### The lattice parameter a and maximum zone-centre phonon frequency without LO shift of crystals of the CdI2 type

The table brings together 18 crystals of the CdI2 type and their lattice parameter a and maximum zone-centre phonon frequency without LO shift, every figure the result of a calculation with r2SCAN, run in the unnamed plane-wave code.

```
crystal   a (Å)  max. phonon at Γ, no LO shift (cm⁻¹)
Ti2N     2.9911                                   571
BaGe2    4.2433                                   212
V2B      2.9310                                   657
Hf2N     3.2268                                   501
NbW2     4.5367                                   240
Ta2C     3.1103                                   654
In2Cu    3.3546                                   174
PtTe2    4.0462                                   168
BaPb2    4.9240                                   106
BaSn2    4.7058                                   156
LiAg2    2.8686                                   341
Cu2Ru    2.5957                                   241
Zr2N     3.2891                                   489
Ta2B     3.1632                                   646
PdTe2    4.0651                                   179
LiIn2    3.3083                                   312
Mo2C     3.0510                                   599
Al2Co    2.7523                                   350
```

A higher maximum zone-centre phonon frequency without LO shift tends to go with a smaller lattice parameter a in this table. The trend is not without exceptions. The maximum zone-centre phonon frequency without LO shift of Ta2B is higher than that of Cu2Ru, 646 cm⁻¹ compared with 241 cm⁻¹, but the lattice parameter a of Ta2B is larger: 3.1632 Å against 2.5957 Å. NbW2 and Cu2Ru have almost the same maximum zone-centre phonon frequency without LO shift, 240 cm⁻¹ and 241 cm⁻¹, yet their lattice parameter a differs clearly: 4.5367 Å against 2.5957 Å. Moving one element down its group, the lattice parameter a rises at every step: BaGe2 4.2433 Å, BaSn2 4.7058 Å, BaPb2 4.9240 Å. The lattice parameter a spans the range from 2.5957 Å for Cu2Ru to 4.9240 Å for BaPb2.